GPAW 26.7.0 was used with r2SCAN for all entries. The table holds degree of spin polarisation near the Fermi level and density of states near the Fermi level. It covers 8 crystals that contain tellurium. The structures came from an earlier relaxation. That relaxation used rev-vdW-DF2.

```
crystal            degree of spin polarisation (%)  DOS within 0.2 eV of the Fermi level (states/eV per atom)
CrWTe4 (P-6m2)                                  61                                                        0.4
InFeTeSe (P3m1)                                 51                                                        0.4
CrTeSe (P3m1)                                   40                                                        0.4
CrMoTe4 (P-6m2)                                 60                                                        0.4
VMoTe3Se (P3m1)                                 65                                                        0.2
NbFeTe2Se2 (P2/m)                                5                                                        0.6
VGe2SbTe5 (P3m1)                                84                                                        0.4
TaCrTe4 (P-6m2)                                 28                                                        0.7
```

- VGe2SbTe5 has the highest degree of spin polarisation near the Fermi level in the table, at 84 %. NbFeTe2Se2 has the lowest, at 5 %.
- There is an inverse trend here. Where the degree of spin polarisation near the Fermi level is higher, the density of states near the Fermi level is mostly lower.
- Not every pair fits. VGe2SbTe5 has the higher degree of spin polarisation near the Fermi level, 84 % compared with 65 % for VMoTe3Se. Its density of states near the Fermi level, 0.4 states/eV per atom, is higher than the 0.2 states/eV per atom of VMoTe3Se.